Results for crystals of space group P3m1 that contain nitrogen: lattice parameter a and Young's modulus

The table below gives the lattice parameter a and Young's modulus of 11 crystals of space group P3m1 that contain nitrogen, all calculated with PET-MAD-S 1.6+D3(BJ) in UPET.

```
crystal	a (Å)	Young's modulus (GPa)
GaInAsN	3.7433	105.34
Al2InP2N	3.6856	102.93
Al2PN	3.4249	162.71
Al2BP2N	3.3392	183.70
AlGaInN3	3.2568	225.82
YAlInN3	3.2161	268.91
GaBPN	3.1810	276.05
YScAlN3	3.1736	316.87
AlBPN	3.1515	289.95
ScGaInN3	3.1474	284.29
ZnSiN2	3.0267	268.04
```

On the whole, crystals with a larger lattice parameter a have a lower Young's modulus, though not without exceptions. There are exceptions, such as YScAlN3 compared with ZnSiN2. The lattice parameter a is larger for YScAlN3, at 3.1736 Å rather than 3.0267 Å, and yet the Young's modulus is higher, at 316.87 GPa rather than 268.04 GPa. The Young's modulus is highest for YScAlN3, at 316.87 GPa, and lowest for Al2InP2N, at 102.93 GPa.